# Current results on gap between filled and empty levels and defect formation energy for point defects in crystals that contain indium

I have now computed gap between filled and empty levels and defect formation energy for 16 point defects in crystals that contain indium with PBE+D3(BJ), running VASP 6.6.1, and the results are collected in the following table.

| crystal | crystal structure | defect | gap between filled and empty levels (eV) | defect formation energy (eV) |
|---|---|---|---|---|
| GaIn3Te4 | P3m1 | O interstitial, cell of 33 atoms | 0.337 | -1.14 |
| Ga2In2Se3S | P3m1 | Ga-on-In antisite (next to 1 Ga and 3 S), cell of 32 atoms | 0.588 | -0.20 |
| Ga2In2TeSe3 | Cm | In-on-Ga antisite (next to 1 Ga and 3 Se), +1% biaxial strain in the (100) plane, cell of 32 atoms | 0.203 | -0.01 |
| In4TeSe2S | P3m1 | Se-on-S antisite (site 1 of 2), cell of 48 atoms | 0.201 | 0.13 |
| Ga3InTe4 | P3m1 | In-on-Ga antisite (site 2 of 3), cell of 32 atoms | 0.185 | 0.16 |
| Ga3InTe2Se2 | P3m1 | In-on-Ga antisite (next to 1 Ga and 3 Te), cell of 32 atoms | 0.072 | 0.32 |
| InSe | P6_3/mmc | Se vacancy, −4.5% biaxial strain in the (0001) plane, cell of 31 atoms | 0.607 | 0.96 |
| InAgI4 | P2/m | H interstitial, cell of 25 atoms | 0.000 | 1.03 |
| InS | R3m | In vacancy (site 2 of 2), cell of 27 atoms | 0.000 | 1.64 |
| Ga3InSe4 | P3m1 | In interstitial, −1% biaxial strain in the (0001) plane, cell of 33 atoms | 0.000 | 1.98 |
| Ga5InTe6 | Cm | Ga vacancy (site 5 of 5), cell of 35 atoms | 0.000 | 2.07 |
| GaInSe2 | R3m | In interstitial, −1.6% biaxial strain in the (0001) plane, cell of 29 atoms | 0.000 | 2.14 |
| In8TeSe6S | Cm | Se vacancy (site 2 of 6), cell of 31 atoms | 0.293 | 2.39 |
| GaInSeS | P3m1 | In vacancy (next to 1 In and 3 S), cell of 47 atoms | 0.000 | 2.50 |
| Ga3InSe2S2 | P3m1 | Se vacancy (site 1 of 2), cell of 31 atoms | 0.301 | 2.75 |
| Ga3InS4 | P3m1 | S vacancy (site 2 of 4), cell of 31 atoms | 0.476 | 3.20 |

Of the crystals in the table, the S vacancy in Ga3InS4 has the highest defect formation energy (3.20 eV) and the O interstitial in GaIn3Te4 the lowest defect formation energy (-1.14 eV). I see no clear relation between gap between filled and empty levels and defect formation energy in this table. The mean defect formation energy differs between the two groups, at 0.56 eV for the 7 crystals that contain tellurium and 1.78 eV for all others. Each defect here is neutral, and its energy assumes that atoms are exchanged with the pure elements.